Below are 9 crystals of space group P4/mmm with their formation energy and density of states near the Fermi level. Every value comes from an r2SCAN+rVV10 calculation in the unnamed plane-wave code.

\begin{tabular}{lrr}
\hline
crystal & formation energy (eV/atom) & DOS within 0.2 eV of the Fermi level (states/eV per atom) \\
\hline
ZnCdO2 & -1.177 & 0.06 \\
BaMg4Si3 & -0.348 & 0.11 \\
GaPd5P & -0.596 & 0.13 \\
GaNi5P & -0.456 & 0.17 \\
InCuPd2 & -0.439 & 0.21 \\
NiIrSn4 & -0.246 & 0.28 \\
InNi2Cu & -0.063 & 0.35 \\
Hg4Te2SeS & -0.064 & 0.50 \\
In2Co & 0.042 & 0.63 \\
\hline
\end{tabular}

Crystals with a higher density of states near the Fermi level mostly have a higher formation energy as well. The tendency does not hold for GaNi5P and BaMg4Si3. The density of states near the Fermi level of GaNi5P is higher (0.17 states/eV per atom against 0.11 states/eV per atom), but its formation energy is lower (-0.456 eV/atom against -0.348 eV/atom). In2Co has the highest density of states near the Fermi level in the table, 0.63 states/eV per atom, and ZnCdO2 has the lowest, at 0.06 states/eV per atom. For the density of states near the Fermi level, the mean is 0.40 states/eV per atom over the 3 crystals that contain indium and 0.21 states/eV per atom over all others.